# Maximum zone-centre phonon frequency without LO shift and volume per atom of crystals of space group P3m1

Below are the maximum zone-centre phonon frequency without LO shift and volume per atom of 10 crystals of space group P3m1. None of these numbers are measured. They come from r2SCAN calculations done in VASP.

| crystal | max. phonon at Γ, no LO shift (cm⁻¹) | volume per atom (Å³) |
|---|---|---|
| Cd2TeSe | 174 | 32.0 |
| MgCd3TeSe3 | 305 | 30.0 |
| Hg4TeSeS2 | 264 | 29.3 |
| GaIn2SbAs2 | 244 | 28.6 |
| Al2GaSb2As | 358 | 27.0 |
| SrMg2AsP | 302 | 24.1 |
| Al2InBP4 | 695 | 19.5 |
| CaGaGeH | 1262 | 17.5 |
| MgSnN2 | 674 | 14.0 |
| InBN2 | 1148 | 10.6 |

- If you compare maximum zone-centre phonon frequencies without LO shift and volumes per atom, the crystals with the higher maximum zone-centre phonon frequencies without LO shift mostly have the smaller volumes per atom.
- An example that does not fit is MgCd3TeSe3 against GaIn2SbAs2: 305 cm⁻¹ against 244 cm⁻¹ in maximum zone-centre phonon frequency without LO shift, but 30.0 Å³ against 28.6 Å³ in volume per atom, so the volume per atom of MgCd3TeSe3 is larger.
- The largest volume per atom in the table belongs to Cd2TeSe (32.0 Å³), and the smallest to InBN2 (10.6 Å³).
- Averaged over the 3 entries that contain selenium, the volume per atom is 30.4 Å³, compared with 20.2 Å³ for the remaining ones.